Here we turn to 10 crystals of three elements. Their Young's modulus and Debye temperature, as listed in the table, come from calculations with LDA performed in SIESTA.

```
crystal   structure  Young's modulus (GPa)  elastic Debye temperature (K)
IrRuO4       I4_1md                    259                          483.4
GeSnO4         Cmmm                    199                          508.2
YAsO4      I4_1/amd                    151                          484.5
In3BiO6          R3                    145                          365.3
Al6Ni2Ru      P-3m1                    131                          440.2
NaCaP         P-62m                     89                          461.9
In2AsP        P-4m2                     79                          269.0
CdPbSe2        R-3m                     77                          219.4
ZnCuS2        P-4m2                     64                          293.0
NaLi5Sb2       P3m1                     56                          331.3
```

Within this set, IrRuO4 shows the highest Young's modulus and NaLi5Sb2 the lowest. Crystals with a higher Debye temperature tend to have a higher Young's modulus as well. The tendency is not without exceptions. Thus NaCaP has a higher Debye temperature than In3BiO6 (461.9 K against 365.3 K), yet its Young's modulus is lower: 89 GPa compared with 145 GPa. Of the crystals listed, 4 contain oxygen. Their mean Young's modulus is 188 GPa, against 83 GPa for the remainder. Despite an almost equal Debye temperature, 483.4 K for IrRuO4 and 484.5 K for YAsO4, the two crystals show a distinctly different Young's modulus: 259 GPa and 151 GPa, respectively.